### Crystals that contain gallium, calculated band gaps

This table covers 11 crystals that contain gallium. Listed are band gaps, calculated at the LDA level with GPAW 26.7.0. Geometries come from an earlier relaxation with r2SCAN+D3(BJ). The mean atomic mass needs no calculation. It is fixed by the formula.

```
crystal             mean atomic mass (u)  band gap (eV)
GaB3PN3 (Pmm2)                      21.9          1.473
GaS (R3m)                           50.9          1.434
GaS (P-6m2)                         50.9          1.500
Ga5InSe9 (P31m)                     78.3          0.000
GaIn3Se2S2 (Pm)                     79.5          0.440
Ga4TeSe3 (P2/m)                     80.4          0.523
GaIn3Se4 (P3m1)                     91.3          0.175
Ga2In2TeSe3 (P3m1)                  91.7          0.000
Ga5SbTe7Se2 (P3m1)                 101.4          0.000
Ga2GePbTe2 (C2/m)                  112.4          0.000
Ga3In5Te8 (P3m1)                   112.8          0.181
```

Averaged over the 3 crystals that contain sulfur, band gap is 1.125 eV. Over the other crystals it is 0.294 eV. In most pairs of crystals, the one with the higher mean atomic mass has the smaller band gap. An exception: Ga3In5Te8 has a mean atomic mass of 112.8 u against 78.3 u for Ga5InSe9, so the higher value, but a band gap of 0.181 eV against 0.000 eV, which is larger.